Here we look at 6 crystals of three elements. The table shows their volume per atom and formation energy. We calculated these values with HSE06, using the unnamed plane-wave code.

| crystal | volume per atom (Å³) | formation energy (eV/atom) |
|---|---|---|
| MnNiF6 (R-3) | 12.186 | -2.46 |
| V6SiSn (Pm-3) | 13.732 | -0.32 |
| PtIrSi2 (Pmc2_1) | 14.468 | -0.90 |
| AlCu5Hg2 (I4/mmm) | 14.499 | -0.04 |
| HfVF6 (Fm-3m) | 16.972 | -3.72 |
| Ga6As5N (P31m) | 20.485 | -0.38 |

Let us start with the volume per atom. Ga6As5N has the largest volume per atom in the table, at 20.485 Å³. MnNiF6 has the smallest, at 12.186 Å³. Does the volume per atom depend on the formation energy here? The table gives no clear sign of it.